## Table of density, mean nearest-neighbour distance and effective electron mass for crystals of space group P3m1 that contain oxygen

The density, mean nearest-neighbour distance and effective electron mass shown here were obtained from PBEsol calculations in the unnamed code for 13 crystals of space group P3m1 that contain oxygen.

```json
[
  {"crystal": "Si2SnCO8", "density (g/cm³)": 2.49, "mean nearest-neighbour distance (Å)": 1.5328, "electron mass (mₑ)": 0.80},
  {"crystal": "SiSn2CO8", "density (g/cm³)": 2.81, "mean nearest-neighbour distance (Å)": 1.5575, "electron mass (mₑ)": 0.43},
  {"crystal": "HfSi2SnO8", "density (g/cm³)": 3.01, "mean nearest-neighbour distance (Å)": 1.7323, "electron mass (mₑ)": 1.08},
  {"crystal": "LaAl3O6", "density (g/cm³)": 4.49, "mean nearest-neighbour distance (Å)": 1.9118, "electron mass (mₑ)": 1.52},
  {"crystal": "Mg3Zn5O8", "density (g/cm³)": 4.64, "mean nearest-neighbour distance (Å)": 1.9704, "electron mass (mₑ)": 0.23},
  {"crystal": "Cd2H2BrClO2", "density (g/cm³)": 5.05, "mean nearest-neighbour distance (Å)": 1.7392, "electron mass (mₑ)": 0.27},
  {"crystal": "LaSc3O6", "density (g/cm³)": 5.07, "mean nearest-neighbour distance (Å)": 2.1591, "electron mass (mₑ)": 1.24},
  {"crystal": "CaZn5O6", "density (g/cm³)": 5.10, "mean nearest-neighbour distance (Å)": 1.9824, "electron mass (mₑ)": 0.20},
  {"crystal": "CaZnCd2O4", "density (g/cm³)": 5.36, "mean nearest-neighbour distance (Å)": 2.1036, "electron mass (mₑ)": 0.19},
  {"crystal": "Mg2Zn3CdO6", "density (g/cm³)": 6.21, "mean nearest-neighbour distance (Å)": 2.1400, "electron mass (mₑ)": 0.24},
  {"crystal": "BaSr4Ta2Nb2O15", "density (g/cm³)": 6.60, "mean nearest-neighbour distance (Å)": 2.0574, "electron mass (mₑ)": 0.77},
  {"crystal": "GaAgO2", "density (g/cm³)": 7.58, "mean nearest-neighbour distance (Å)": 2.0291, "electron mass (mₑ)": 0.22},
  {"crystal": "LaLu3O6", "density (g/cm³)": 9.44, "mean nearest-neighbour distance (Å)": 2.2561, "electron mass (mₑ)": 1.57}
]
```

Of all the crystals in the table, LaLu3O6 had the highest density (9.44 g/cm³), and Si2SnCO8 had the lowest density (2.49 g/cm³). Crystals with a higher density tended to have a larger mean nearest-neighbour distance as well.

GaAgO2 and LaSc3O6 went against this. With 7.58 g/cm³, GaAgO2 had a higher density than LaSc3O6, which had 5.07 g/cm³. Even so, the mean nearest-neighbour distance of GaAgO2, 2.0291 Å, was smaller than that of LaSc3O6, 2.1591 Å. Averaged over the 3 crystals that contain silicon, the density was 2.77 g/cm³. For the other crystals it was 5.95 g/cm³.

It should be kept in mind that calculations of this kind cannot tell whether every one of these crystals can be made. Some have only been proposed on paper.